Point defects in crystals that contain indium: change in volume per atom and distance to the site's neighbours

Below are change in volume per atom and distance to the site's neighbours of 19 point defects in crystals that contain indium. All values were calculated with HSE06 in the unnamed plane-wave code.

| crystal | crystal structure | defect | change in volume (%) | mean distance to neighbours (Å) |
|---|---|---|---|---|
| In2Ge2O7 | C2/m | 16.7% Si | −1.46 | 1.636 |
| InN | wurtzite | As-doped, cell of 48 atoms | −0.42 | 1.852 |
| InCuO2 | R-3m | 6.25% S | 3.52 | 2.004 |
| Sc3InN | Pm-3m | O-doped, cell of 40 atoms | −0.14 | 2.251 |
| Mg2InSbN4 | Pmn2_1 | Na-doped, cell of 64 atoms | 0.99 | 2.303 |
| Ga5InBAs7 | R3m | 20% Be | −3.91 | 2.325 |
| Sc3InN2 | P6_3/mmc | 6.25% P | 2.40 | 2.409 |
| In2S3 | R-3c | Ga-doped, cell of 30 atoms | −1.57 | 2.508 |
| In8As5N3 | I-4m2 | S-doped, cell of 32 atoms | −0.53 | 2.593 |
| InAgSe2 | R-3m | Al-doped, cell of 28 atoms | −1.59 | 2.599 |
| Al6InSb7 | R3m | Ga-doped, cell of 56 atoms | −0.71 | 2.648 |
| InRh | CsCl type | 12.5% Ni | −0.71 | 2.737 |
| InP | wurtzite | 25% Sb | 8.14 | 2.741 |
| GaInCuAgTe4 | I-4 | 20% Hg | 0.57 | 2.804 |
| InPd3 | I4/mmm | Sn-doped, cell of 32 atoms | −0.06 | 2.829 |
| Ti3In3Ir2 | P-62m | Nb-doped, cell of 24 atoms | 0.40 | 2.916 |
| InSb | Cmcm | Se-doped, cell of 24 atoms | −0.23 | 2.997 |
| AgInTe2 | I-42d | I-doped, cell of 32 atoms | 1.76 | 3.056 |
| La4InTe3 | I4/mmm | Pb-doped, cell of 32 atoms | 0.17 | 3.253 |

No clear relation between distance to the site's neighbours and change in volume per atom shows in this table.